Calculations with MACE-MPA-0 in MACE 0.3.16 gave the elastic constant C12, shear modulus and elastic constant C33 shown below for 8 crystals of four elements.

| crystal | C12 (GPa) | shear modulus (GPa) | C33 (GPa) |
|---|---|---|---|
| ZrHf3CN3 (I4mm) | 156.2 | 168.8 | 537.92 |
| ZrHfTi2N4 (P4mm) | 207.0 | 131.5 | 469.06 |
| TaNbGa2O8 (I-4m2) | 99.5 | 73.0 | 421.27 |
| Ni5Ru2Si2Ge2 (P3m1) | 179.6 | 39.2 | 220.49 |
| Al5Ga5As2C6 (P3m1) | 93.7 | 38.3 | 206.72 |
| MnMoCS (P-6m2) | 77.8 | 37.5 | 208.96 |
| LiMg2InS4 (I-42m) | 38.6 | 20.3 | 64.54 |
| KZn4BiO3 (P-6m2) | 54.9 | 20.1 | 45.07 |

The shear modulus ranges from 20.1 GPa for KZn4BiO3 to 168.8 GPa for ZrHf3CN3. The elastic constant C33 and the shear modulus tend to rise together. Where the elastic constant C33 is higher, the shear modulus is mostly higher. The tendency does not hold for MnMoCS and Al5Ga5As2C6. Although MnMoCS has the higher elastic constant C33, 208.96 GPa against 206.72 GPa, its shear modulus of 37.5 GPa is lower than the 38.3 GPa of Al5Ga5As2C6.